**Calculated electron affinity, ionisation energy and maximum atomic spin moment of single layers**

All values in the table were calculated with LDA using GPAW. They cover the electron affinity, ionisation energy and maximum atomic spin moment of 6 single layers. Before these calculations, all structures were relaxed with PBE.

| crystal | electron affinity (eV) | ionisation energy (eV) | max. spin moment of an atom (μB) |
|---|---|---|---|
| MnPtSe2S2 | 5.622 | 5.9 | 2.89 |
| CrBr3 | 5.076 | 6.4 | 2.76 |
| CrI3 | 4.805 | 5.9 | 2.82 |
| MnPtSe4 | 5.485 | 5.6 | 2.94 |
| MnCu2Br6 | 5.814 | 6.0 | 3.21 |
| CrCl3 | 5.239 | 6.7 | 2.71 |

The largest electron affinity belongs to MnCu2Br6 and the smallest electron affinity to CrI3. Where the electron affinity is larger, the maximum atomic spin moment is usually larger too. The trend does not hold for CrCl3 compared with CrI3. With an electron affinity of 5.239 eV against 4.805 eV, CrCl3 still has the smaller maximum atomic spin moment, 2.71 μB against 2.82 μB. The mean electron affinity is 5.040 eV for the 3 crystals that contain chromium and 5.640 eV for all others.